**Crystals that contain oxygen, with calculated effective hole mass and band gap**

Listed below are 10 crystals that contain oxygen. For each, the effective hole mass and band gap were calculated with PBE+U, using SIESTA 5.4.2. The crystal structures had been relaxed with r2SCAN before these calculations.

| crystal | structure | hole mass (mₑ) | band gap (eV) |
|---|---|---|---|
| PbTiO3 | cubic perovskite | 0.44 | 1.940 |
| BaCaCu4O4 | I-4m2 | 2.32 | 1.763 |
| Mg2SiGeO6 | R3 | 2.19 | 4.750 |
| KScZr2O6 | Amm2 | 1.81 | 3.330 |
| KScTi2O6 | Amm2 | 1.61 | 2.677 |
| ZrHfTiGeO8 | Pm | 2.95 | 3.744 |
| TaNb2VO10 | Pm | 2.20 | 1.071 |
| TiSiO4 | P-3m1 | 1.23 | 3.658 |
| SrZrAl2O6 | P4/mmm | 0.78 | 1.714 |
| SrHfAl2O6 | I-42m | 0.99 | 3.295 |

ZrHfTiGeO8 has the largest effective hole mass, with 2.95 mₑ. PbTiO3 has the smallest, with 0.44 mₑ. The effective hole mass and the band gap show no clear relation in this table. Mg2SiGeO6 and TaNb2VO10 have nearly the same effective hole mass, at 2.19 mₑ and 2.20 mₑ. Their values of the band gap differ clearly, at 4.750 eV and 1.071 eV.